This exercise uses calculated data for 12 crystals that contain strontium. The table gives band gap, volume per atom and formation energy, obtained with LDA in VASP 6.6.1. Note on the mass column: it comes from the formula alone, not from the calculations. Band gaps calculated with LDA are usually smaller than measured ones.

```
crystal      structure  mean atomic mass (u)  band gap (eV)  volume per atom (Å³)  formation energy (eV/atom)
Sr2TiNbO6       P4/mmm                    41          0.000                 12.14                     -3.4584
Sr2NbGaO6       P4/mmm                    43          0.711                 12.07                     -3.0993
Sr2HfNbO6         I4/m                    54          0.000                 12.86                     -3.5187
Sr2CaPb3O9        Cmmm                    65          0.000                 14.68                     -1.9265
SrSnO3          P4/mbm                    51          1.938                 12.94                     -2.6281
Sr2TiSnO6         P4mm                    44          3.075                 12.34                     -3.0942
SrSi6             Cmcm                    37          0.000                 18.55                     -0.1565
SrMg4Al          P-6m2                    35          0.000                 24.69                      0.0311
Ba5SrSnPbO2     P4/mmm                   113          0.000                 30.24                     -1.5847
Sr2HfRuO6       P4/mcc                    55          0.000                 12.36                     -3.0011
BaSrPt2As2       P-6m2                   127          0.000                 23.75                     -1.0052
SrMgO2            R-3m                    36          3.427                 12.54                     -2.9290
```

For Ba5SrSnPbO2 the volume per atom is 30.24 Å³, the largest value in the table. For Sr2NbGaO6 it is 12.07 Å³, the smallest value. Compare any two crystals in the table. In most cases, the one with the larger volume per atom also has the higher formation energy. An exception to the trend: Sr2HfNbO6 has a larger volume per atom than Sr2TiSnO6 (12.86 Å³ against 12.34 Å³), but a lower formation energy (-3.5187 eV/atom against -3.0942 eV/atom). The mean volume per atom depends on the group. It is 14.69 Å³ for the 9 crystals that contain oxygen. It is 22.33 Å³ for those that do not.